## Table of outward shift of the neighbours and maximum shift of a host atom: point defects in crystals that contain gallium

For 8 point defects in crystals that contain gallium, the table shows outward shift of the neighbours and maximum shift of a host atom. These are results of PBE calculations run in GPAW.

| crystal | crystal structure | defect | mean outward shift of neighbours (Å) | max. shift of a host atom (Å) |
|---|---|---|---|---|
| Ga3Ge2 | R-3m | Ge-on-Ga antisite (next to 9 Ga and 3 Ge), cell of 35 atoms | −0.002 | 0.0 |
| Ga2InAs3 | P3m1 | Ga-on-As antisite (next to 1 Ga and 3 In), cell of 24 atoms | 0.013 | 0.1 |
| GaAs | zinc blende | As-on-Ga antisite, cell of 54 atoms | 0.098 | 0.1 |
| Ga4InAs5 | R3m | In-on-Ga antisite (site 2 of 4), cell of 30 atoms | 0.121 | 0.1 |
| AlGaSbAs | R3m | As-on-Ga antisite, +0.8% biaxial strain in the (0001) plane, cell of 28 atoms | 0.107 | 0.2 |
| GaBAs2 | R3m | As-on-Ga antisite, cell of 28 atoms | 0.108 | 0.3 |
| AlGaBi2 | P-4m2 | Bi-on-Ga antisite, cell of 32 atoms | 0.293 | 0.3 |
| BaGa4Cu3 | P4/mmm | Cu vacancy (5-fold site), cell of 31 atoms | 0.140 | 0.6 |

The tendency is for the outward shift of the neighbours to be larger in crystals whose maximum shift of a host atom is larger. The As-on-Ga antisite in AlGaSbAs goes against this. Its maximum shift of a host atom is larger than that of the In-on-Ga antisite in Ga4InAs5 (0.2 Å against 0.1 Å), yet its outward shift of the neighbours is smaller (0.107 Å against 0.121 Å). The Cu vacancy in BaGa4Cu3 has the largest maximum shift of a host atom in the table, at 0.6 Å, and the Ge-on-Ga antisite in Ga3Ge2 the smallest, at 0.0 Å.